**Mean nearest-neighbour distance, minimum direct gap and effective electron mass for crystals that contain oxygen, as calculated**

For 15 crystals that contain oxygen, the table gives the mean nearest-neighbour distance, minimum direct gap and effective electron mass. These are calculated values, obtained with HSE06 in VASP.

| crystal | mean nearest-neighbour distance (Å) | minimum direct gap (eV) | electron mass (mₑ) |
|---|---|---|---|
| ZnSnO3 (R3c) | 2.0117 | 3.151 | 0.23 |
| Cs2Ge2O3 (R-3m) | 2.2521 | 1.809 | 0.30 |
| TiZnO3 (I4/mcm) | 1.9715 | 3.141 | 0.33 |
| SrBi2O6 (P-31m) | 2.1518 | 3.009 | 0.40 |
| CaSi2O5 (C2/c) | 1.7303 | 7.171 | 0.45 |
| SiO2 (P3_221) | 1.6100 | 8.033 | 0.51 |
| SrCaO2 (R-3m) | 2.4728 | 5.199 | 0.52 |
| SiO2 (I-42d) | 1.6091 | 7.587 | 0.56 |
| SiO2 (C222_1) | 1.6049 | 7.420 | 0.57 |
| AlHgNO (Pmma) | 1.8612 | 3.237 | 0.57 |
| HfGeN2O (Cc) | 1.8180 | 4.841 | 0.58 |
| KNbO3 (R3m) | 2.0510 | 4.887 | 0.82 |
| Sr2LiAuO4 (P4/mmm) | 2.1678 | 3.042 | 0.94 |
| LiTaO2 (P6_3/mmc) | 2.1138 | 2.726 | 1.70 |
| ScAlO3 (R3c) | 1.9101 | 6.814 | 2.51 |

- Crystals with a larger minimum direct gap mostly have a smaller mean nearest-neighbour distance.
- SrCaO2 and TiZnO3 go against the tendency. Although the minimum direct gap of SrCaO2 is larger (5.199 eV versus 3.141 eV), its mean nearest-neighbour distance is larger than that of TiZnO3 (2.4728 Å versus 1.9715 Å).
- The minimum direct gap is largest for SiO2 (P3_221), at 8.033 eV, and smallest for Cs2Ge2O3, at 1.809 eV.
- Splitting the table in two, we find a mean minimum direct gap of 7.553 eV for the 4 crystals that contain silicon and of 3.805 eV for the rest.